## Volume per atom, shear modulus and maximum zone-centre phonon frequency without LO shift for a set of crystals that contain aluminium

The volume per atom, shear modulus and maximum zone-centre phonon frequency without LO shift in this table were calculated for 14 crystals that contain aluminium with PET-MAD-S 1.6. The calculations were run in UPET 0.3.1.

```
crystal             volume per atom (Å³)  shear modulus (GPa)  max. phonon at Γ, no LO shift (cm⁻¹)
AlAgW2O8 (C2/c)                   11.203                55.06                                   879
AlCuO2 (P6_3/mmc)                  9.925                93.02                                   831
Al2In4PN5 (P3m1)                  15.045                54.74                                   783
AlGaInN3 (I4mm)                   10.875               103.29                                   698
Sc5AlN6 (P31m)                    12.789                71.14                                   659
AlAuS3 (Cc)                       20.455                27.61                                   442
AlGa2AsP2 (Cm)                    21.147                45.43                                   424
Al5As4P (Imm2)                    22.430                41.35                                   423
AlGa2Sb2N (I-4m2)                 22.103                24.12                                   405
Al2GaSb2P (Cm)                    25.966                34.31                                   400
Al4SbAsP2 (Pmm2)                  23.171                38.86                                   400
AlGa2In2As5 (R3m)                 25.054                32.96                                   370
TiTaAl4 (Amm2)                    15.726                80.38                                   364
AlGa3Bi2As2 (P3m1)                27.316                30.40                                   312
```

AlAgW2O8 shows the highest maximum zone-centre phonon frequency without LO shift in the table (879 cm⁻¹), while the lowest belongs to AlGa3Bi2As2 (312 cm⁻¹). In general, the volume per atom tends to be smaller where the maximum zone-centre phonon frequency without LO shift is higher, though not in every case. For Al5As4P (maximum zone-centre phonon frequency without LO shift 423 cm⁻¹, volume per atom 22.430 Å³) and TiTaAl4 (maximum zone-centre phonon frequency without LO shift 364 cm⁻¹, volume per atom 15.726 Å³), the tendency fails: the higher maximum zone-centre phonon frequency without LO shift belongs to Al5As4P, yet its volume per atom is larger. The 5 crystals that contain arsenic have a mean maximum zone-centre phonon frequency without LO shift of 386 cm⁻¹, and the others one of 607 cm⁻¹. AlGa2In2As5 and TiTaAl4 differ little in maximum zone-centre phonon frequency without LO shift (370 cm⁻¹ and 364 cm⁻¹) but clearly in volume per atom (25.054 Å³ and 15.726 Å³).